### Calculated change in volume per atom and distance to the site's neighbours of point defects in crystals that contain selenium

The following table summarises change in volume per atom and distance to the site's neighbours for 17 point defects in crystals that contain selenium. The values were computed in UPET at the PET-OMat-S+D3(BJ) level.

| crystal | crystal structure | defect | change in volume (%) | mean distance to neighbours (Å) |
|---|---|---|---|---|
| WMoSe4 | P-6m2 | Bi-doped, cell of 24 atoms | 4.6 | 2.8033 |
| Ga3InSe4 | P3m1 | Sn-doped, cell of 48 atoms | 0.0 | 2.6360 |
| W2SeS3 | P3m1 | 8.33% P | -0.2 | 2.4377 |
| W2Mo2Se3S5 | P3m1 | 16.7% I | 1.3 | 2.8022 |
| Ga2SeS | P3m1 | Ge-doped, cell of 32 atoms | 0.3 | 2.3998 |
| MgZnSe2 | P3m1 | Cl-doped, cell of 36 atoms | 0.6 | 2.7034 |
| Ga4TeSeS2 | P3m1 | Br-doped, cell of 32 atoms | -0.6 | 2.6148 |
| Zn5CdTeSe5 | Cm | 6.67% Cu | -0.6 | 2.4164 |
| HfSnSe2S2 | P3m1 | Zr-doped, cell of 24 atoms | -0.2 | 2.6440 |
| GaIn3Se4 | P3m1 | 16.7% Pb | -1.0 | 2.9699 |
| Se | P3_221 | 11.1% Sb | -1.9 | 2.6899 |
| InAg2BSe4 | I-4 | Bi-doped, cell of 32 atoms | 0.5 | 2.3832 |
| ZrHfSe4 | P-3m1 | Nb-doped, cell of 24 atoms | -2.1 | 2.6307 |
| Sn4Se3S5 | P3m1 | 11.1% Br | 0.3 | 2.8894 |
| Mo2Se3S | P3m1 | Br-doped, cell of 24 atoms | 1.6 | 2.5943 |
| TiSnSeS3 | P3m1 | Te-doped, cell of 24 atoms | 2.3 | 2.7924 |
| ZrHfSnSe6 | P3m1 | Bi-doped, cell of 36 atoms | 0.6 | 3.0093 |

The largest distance to the site's neighbours in the table is found for Bi-doped ZrHfSnSe6 (3.0093 Å), the smallest for Bi-doped InAg2BSe4 (2.3832 Å). Within this set, the change in volume per atom cannot be inferred from the distance to the site's neighbours, as no clear relation between them is seen. Nearly equal values of the distance to the site's neighbours are found for Bi-doped WMoSe4 and W2Mo2Se3S5 with 16.7% I (2.8033 Å, 2.8022 Å), but the change in volume per atom is clearly different (4.6 % against 1.3 %).